### Crystals that contain gold: formation energies

The table lists the formation energies of 13 crystals that contain gold, calculated with RPA@r2SCAN in VASP 6.6.1. All structures had first been relaxed, using r2SCAN. The mean atomic mass follows directly from each formula.

| crystal | structure | formation energy (eV/atom) | mean atomic mass (u) |
|---|---|---|---|
| Au4W | I4/m | 0.417 | 194.3 |
| TaAu2 | I4/mmm | 0.026 | 191.6 |
| BaAu5 | P6/mmm | -0.308 | 187.0 |
| Au3Sn | Fm-3m | 0.015 | 177.4 |
| Au4Mo | I4/m | 0.271 | 176.8 |
| InAu3 | Fm-3m | -0.100 | 176.4 |
| AuSn | NiAs type | -0.112 | 157.8 |
| Au3N | ReO3 type | 0.935 | 151.2 |
| AlAu2 | I4/mmm | -0.311 | 140.3 |
| HfAlAu | half-Heusler | -0.495 | 134.1 |
| TiGaAu | half-Heusler | -0.381 | 104.9 |
| Ca2AuAs | Heusler | -1.000 | 88.0 |
| AuBS2 | I-42d | -0.210 | 68.0 |

The formation energy ranges from -1.000 eV/atom for Ca2AuAs to 0.935 eV/atom for Au3N. Formation energy and mean atomic mass tend to rise together, with a higher formation energy mostly paired with a higher mean atomic mass. Against this tendency, Au3N has a higher formation energy than BaAu5 (0.935 eV/atom against -0.308 eV/atom) and yet a lower mean atomic mass (151.2 u against 187.0 u). AuBS2 is a further exception: its formation energy is higher than that of HfAlAu (-0.210 eV/atom against -0.495 eV/atom), yet its mean atomic mass is lower (68.0 u against 134.1 u).